## Calculated elastic constant C12, mean nearest-neighbour distance, maximum zone-centre phonon frequency without LO shift and elastic constant C11 of crystals that contain manganese

Calculated values of elastic constant C12, mean nearest-neighbour distance, maximum zone-centre phonon frequency without LO shift and elastic constant C11 follow for 18 crystals that contain manganese. Method: MACE-MPA-0. Program: MACE.

```
crystal        structure  C12 (GPa)  mean nearest-neighbour distance (Å)  max. phonon at Γ, no LO shift (cm⁻¹)  C11 (GPa)
MnFe2NiGe2          P3m1     107.22                                2.431                                251.59      240.2
MnNiF6               R-3     -17.16                                1.863                                585.04       78.0
TaNbV3Mn             R3m     145.22                                2.612                                246.15      322.0
MnCoNi              P3m1     105.14                                2.436                                225.65      276.0
TaMnP2             P-3m1     104.97                                2.373                                306.80      215.5
Mn2CdFe4Ge          R-3m      95.07                                2.431                                276.25      246.9
MnNi9PtRu           P4mm     164.50                                2.533                                239.00      289.3
MnCoNi2              R3m     131.48                                2.440                                239.90      309.1
Mn2HgS3             P3m1      33.13                                2.471                                275.67       63.0
Mn2NiHg3          P4/mmm      81.85                                2.816                                151.94       97.8
Mn2FeNi           P4/mmm      98.70                                2.492                                229.66      166.3
Mn2Co3Pt3          P-4m2     171.75                                2.621                                235.37      277.8
ZrMn4Al8          I4/mmm      39.12                                2.577                                336.74      253.9
TiMnSbAs            P3m1      29.53                                2.602                                215.06      119.1
Nb2MnFe           P4/mmm     158.71                                2.652                                256.49      326.8
MnAg2SnS4          I-42m      49.31                                2.457                                297.71       61.4
Mn2CoNiSb2           R3m      69.24                                2.536                                223.38      194.8
Ti2MnAl2FePd2      P-4m2      70.62                                2.607                                287.63      232.0
```

- Of the crystals listed, Nb2MnFe has the highest elastic constant C11 (326.8 GPa). The lowest belongs to MnAg2SnS4 (61.4 GPa).
- A higher elastic constant C11 tends to go with a higher elastic constant C12, though not in every case.
- ZrMn4Al8 and Mn2FeNi are an exception. The elastic constant C11 of ZrMn4Al8, 253.9 GPa, exceeds that of Mn2FeNi, 166.3 GPa, yet the elastic constant C12 of ZrMn4Al8 is lower: 39.12 GPa against 98.70 GPa.